Calculations with PBEsol in VASP 6.6.1 yield the density of states near the Fermi level and defect formation energy of 12 point defects in crystals that contain tungsten, which the table collects.

| crystal | crystal structure | defect | DOS within 0.4 eV of the Fermi level (states/eV per atom) | defect formation energy (eV) |
|---|---|---|---|---|
| Re2W | P-3m1 | W-on-Re antisite (next to 9 Re and 3 W), cell of 24 atoms | 0.84 | 0.5 |
| TaNbW2 | P2/m | Ta vacancy, cell of 31 atoms | 0.70 | 3.9 |
| TiWSi2 | Pmm2 | Si vacancy (next to 6 Si, 2 Ti and 4 W), cell of 31 atoms | 0.52 | 2.8 |
| Ti2WMoSi4 | Pmm2 | W-on-Ti antisite (next to 4 Mo, 6 Si and 2 Ti), cell of 32 atoms | 0.45 | 1.2 |
| TiWO4 | P-42_1m | Ti-on-W antisite, cell of 24 atoms | 0.43 | -3.7 |
| Nb2W2AsP3 | Fmm2 | W-on-Nb antisite, cell of 24 atoms | 0.41 | 1.4 |
| WGe2 | I4/mmm | W-on-Ge antisite, cell of 27 atoms | 0.34 | 2.4 |
| WMoSi3Ge | P4mm | W-on-Ge antisite, cell of 24 atoms | 0.31 | 2.8 |
| WSiC2 | P3m1 | C-on-W antisite (site 2 of 2), −0.5% biaxial strain in the (0001) plane, cell of 32 atoms | 0.30 | 2.0 |
| WMoAs2P2 | Cm | As-on-W antisite, cell of 36 atoms | 0.27 | 3.0 |
| CrWB8 | C2/m | O interstitial, cell of 31 atoms | 0.15 | 1.6 |
| TaWCN | Pmm2 | N-on-C antisite, cell of 32 atoms | 0.08 | -1.1 |

Of the crystals in the table, the Ta vacancy in TaNbW2 has the highest defect formation energy, 3.9 eV, and the Ti-on-W antisite in TiWO4 the lowest defect formation energy, -3.7 eV. The table shows no clear relation between defect formation energy and density of states near the Fermi level. Energies of the neutral defects are referred to the pure elements, with which the atoms are exchanged.